Each row gives one of 9 point defects in crystals that contain hafnium, with the distance to the site's neighbours and change in volume per atom calculated with PET-OMat-S in UPET.

```
crystal    crystal structure                                                                 defect  mean distance to neighbours (Å)  change in volume (%)
HfTiO4               P-42_1m                                             Cl-doped, cell of 24 atoms                             2.48                   5.6
Hf2SN2                 P-3m1                                                                16.7% C                             2.15                   1.3
HfSiC2                   R3m  Sb-doped, +2.25% biaxial strain in the (0001) plane, cell of 28 atoms                             2.24                   1.3
HfSn3O8                 Pmmm                                              N-doped, cell of 24 atoms                             2.14                   1.0
HfSn3S8                 R-3m                                              P-doped, cell of 48 atoms                             2.61                   0.5
HfTiGe2                 Amm2                                                               12.5% Zr                             3.01                   0.2
HfMoSi2C4               P3m1                                              W-doped, cell of 32 atoms                             2.04                   0.1
Zr2HfN3                P-3m1                                                               8.33% Nb                             2.33                  -0.5
HfN                rock salt                                                               12.5% Mn                             2.30                  -0.7
```

The change in volume per atom does not follow the distance to the site's neighbours in any clear way here.